# Computed effective electron mass and minimum direct gap for crystals that contain tellurium

Here we have 6 crystals that contain tellurium. For each one, the effective electron mass and minimum direct gap were calculated with MGGAC in VASP. One point on the geometry. The structures come from an earlier relaxation with PBEsol.

```
crystal     structure  electron mass (mₑ)  minimum direct gap (eV)
Li3NbTe3Se        R3m               1.458                      2.4
NbCu3Te3Se        R3m               1.063                      1.7
NbAg3Te3Se        R3m               1.154                      1.7
Mg2ZnPbTe4         Cm               0.374                      2.2
NbAu3Te3Se        R3m               1.177                      1.5
Mg2ZnHgTe4         Cm               0.224                      2.1
```

In the table, Li3NbTe3Se has the largest effective electron mass. That value is 1.458 mₑ. At the other end sits Mg2ZnHgTe4, with 0.224 mₑ. Put the minimum direct gap next to the effective electron mass. No clear pattern shows up in this set. Go down a group with one element: NbCu3Te3Se 1.063 mₑ, NbAg3Te3Se 1.154 mₑ, NbAu3Te3Se 1.177 mₑ. The effective electron mass climbs steadily along the way.